Density, band gap and volume per atom of crystals of space group Cm that contain nitrogen

The table below lists the density, band gap and volume per atom of 10 crystals of space group Cm that contain nitrogen, and every value in it was calculated with LDA in SIESTA 5.4.2.

```
crystal     density (g/cm³)  band gap (eV)  volume per atom (Å³)
Al2B2SbN3             3.752            0.0                 13.24
AlGa5As2N4            5.720            0.0                 14.07
Ta2NbN3              13.136            0.0                 10.47
Ga2AsN                5.874            0.0                 16.14
GaIn5N6               6.883            0.0                 14.63
AlIn5N6               6.579            0.4                 14.41
MgGe2SnN4             5.405            0.8                 13.22
Al3GaIn2N6            5.388            1.8                 11.92
Ta3NbN4O4             7.960            1.9                 13.14
Ga3AlN4               5.550            2.7                 10.93
```

If we compare the density with the band gap, no clear pattern appears in these data. The mean density is 5.398 g/cm³ for the 5 crystals that contain aluminium and 7.852 g/cm³ for the crystals that remain.

Band gaps calculated with LDA are usually smaller than the measured ones.